On the outward shift of the neighbours, defect formation energy and maximum shift of a host atom of magnesium vacancies

For 11 magnesium vacancies, the outward shift of the neighbours, defect formation energy and maximum shift of a host atom were computed with VASP 6.6.1 using PBEsol. The values are collected in the table below.

\begin{tabular}{lrrrrr}
\hline
crystal & crystal structure & defect & mean outward shift of neighbours (Å) & defect formation energy (eV) & max. shift of a host atom (Å) \\
\hline
Mg3ZnO4 & R-3m & Mg vacancy (site 2 of 2), cell of 31 atoms & 0.11 & 8.35 & 0.11 \\
Mg2ZnO3 & C2/m & Mg vacancy (site 1 of 2), cell of 23 atoms & 0.11 & 7.94 & 0.13 \\
Mg3CdCu8 & P-4m2 & Mg vacancy (next to 12 Cu and 4 Mg), cell of 23 atoms & -0.02 & 1.79 & 0.23 \\
KMgF3 & cubic perovskite & Mg vacancy, cell of 39 atoms & 0.08 & 12.93 & 0.12 \\
Mg3CdF8 & Cmmm & Mg vacancy (site 1 of 2), cell of 23 atoms & 0.17 & 12.30 & 0.24 \\
MgTl & CsCl type & Mg vacancy, cell of 31 atoms & -0.12 & 0.27 & 0.12 \\
MgSe3N & – & Mg vacancy, sheet, cell of 29 atoms & -0.01 & 3.14 & 0.22 \\
MgCdTe2 & P3m1 & Mg vacancy, cell of 35 atoms & -0.25 & 3.73 & 0.31 \\
Mg5In & P-62m & Mg vacancy (next to 3 In and 9 Mg), cell of 35 atoms & -0.04 & 0.51 & 0.09 \\
LiMg2Pt & Heusler & Mg vacancy, cell of 31 atoms & -0.43 & 1.31 & 0.93 \\
Mg8SeS7 & P3m1 & Mg vacancy (site 8 of 8), cell of 47 atoms & 0.05 & 6.26 & 0.09 \\
\hline
\end{tabular}

Of the crystals listed, the Mg vacancy in Mg3CdF8 has the largest outward shift of the neighbours, at 0.17 Å, and the Mg vacancy in LiMg2Pt the smallest, at -0.43 Å. A larger outward shift of the neighbours generally goes along with a higher defect formation energy in this table. Counter to this trend, the outward shift of the neighbours of the Mg vacancy in Mg3CdCu8 (-0.02 Å) is larger than that of the Mg vacancy in MgCdTe2 (-0.25 Å), and yet the defect formation energy of the Mg vacancy in Mg3CdCu8 (1.79 eV) is lower than that of the Mg vacancy in MgCdTe2 (3.73 eV). A further exception is provided by the Mg vacancy in MgTl and the Mg vacancy in LiMg2Pt. Although the Mg vacancy in MgTl has the larger outward shift of the neighbours (-0.12 Å against -0.43 Å), its defect formation energy is lower than that of the Mg vacancy in LiMg2Pt (0.27 eV against 1.31 eV).

All defects considered here are neutral. Their energies are given for atoms exchanged with the pure elements.